Using LDA in CP2K, we calculated the maximum zone-centre phonon frequency without LO shift and density of states near the Fermi level of 8 crystals that contain nickel, and the results are collected in the table below. The mean atomic mass needs no calculation of this kind, as it follows from the formula alone.

```json
[
  {"crystal": "TiNiSi2", "structure": "Pmmn", "max. phonon at Γ, no LO shift (cm⁻¹)": 448.7, "DOS within 0.2 eV of the Fermi level (states/eV per atom)": 0.34, "mean atomic mass (u)": 40.7},
  {"crystal": "Al2GaNi2", "structure": "P3m1", "max. phonon at Γ, no LO shift (cm⁻¹)": 372.9, "DOS within 0.2 eV of the Fermi level (states/eV per atom)": 0.26, "mean atomic mass (u)": 48.2},
  {"crystal": "NiAs", "structure": "NiAs type", "max. phonon at Γ, no LO shift (cm⁻¹)": 317.0, "DOS within 0.2 eV of the Fermi level (states/eV per atom)": 0.57, "mean atomic mass (u)": 66.8},
  {"crystal": "Ni3Sb", "structure": "P6_3/mmc", "max. phonon at Γ, no LO shift (cm⁻¹)": 276.2, "DOS within 0.2 eV of the Fermi level (states/eV per atom)": 0.80, "mean atomic mass (u)": 74.5},
  {"crystal": "Ni3Sb", "structure": "Cu3Au type", "max. phonon at Γ, no LO shift (cm⁻¹)": 261.3, "DOS within 0.2 eV of the Fermi level (states/eV per atom)": 0.87, "mean atomic mass (u)": 74.5},
  {"crystal": "LaNi2Ge2", "structure": "I4/mmm", "max. phonon at Γ, no LO shift (cm⁻¹)": 249.0, "DOS within 0.2 eV of the Fermi level (states/eV per atom)": 0.77, "mean atomic mass (u)": 80.3},
  {"crystal": "Ni3Sn4", "structure": "C2/m", "max. phonon at Γ, no LO shift (cm⁻¹)": 248.5, "DOS within 0.2 eV of the Fermi level (states/eV per atom)": 0.40, "mean atomic mass (u)": 93.0},
  {"crystal": "CoNiGe4", "structure": "R-3m", "max. phonon at Γ, no LO shift (cm⁻¹)": 247.2, "DOS within 0.2 eV of the Fermi level (states/eV per atom)": 0.32, "mean atomic mass (u)": 68.0}
]
```

A higher maximum zone-centre phonon frequency without LO shift tends to go with a lower mean atomic mass in this table. One pair that breaks the pattern is LaNi2Ge2 and CoNiGe4. Although LaNi2Ge2 has a higher maximum zone-centre phonon frequency without LO shift (249.0 cm⁻¹, compared with 247.2 cm⁻¹ for CoNiGe4), its mean atomic mass is higher (80.3 u, compared with 68.0 u). For maximum zone-centre phonon frequency without LO shift, TiNiSi2 sits at the upper end of the table with 448.7 cm⁻¹ and CoNiGe4 at the lower end with 247.2 cm⁻¹.